For 11 crystals that contain calcium, we calculate the band gaps with PBE, running the calculations in FLEUR, and collect the results in the table below. All calculations start from crystal structures that PBEsol has already relaxed. The formula alone fixes the mean atomic mass, so this column is not a computed result.

| crystal | structure | mean atomic mass (u) | band gap (eV) |
|---|---|---|---|
| CaH2 | Pnma | 14.0 | 3.0 |
| CaSi2 | I4/mmm | 32.1 | 0.0 |
| CaTi2SnO6 | Fm-3m | 35.1 | 1.4 |
| CsCaH3 | cubic perovskite | 35.2 | 3.1 |
| CaTi2PbO6 | P4/mmm | 43.9 | 1.5 |
| CaCuP | P6_3/mmc | 44.9 | 0.0 |
| SrCaSn2O6 | Fm-3m | 46.1 | 1.6 |
| Ba2CaMoO6 | Fm-3m | 50.7 | 2.2 |
| CaHf2PbO6 | P4/mmm | 70.0 | 3.3 |
| CaEu | P4/mmm | 96.0 | 0.0 |
| CaTl | CsCl type | 122.2 | 0.0 |

This set of crystals reveals no clear connection between the band gap and the mean atomic mass.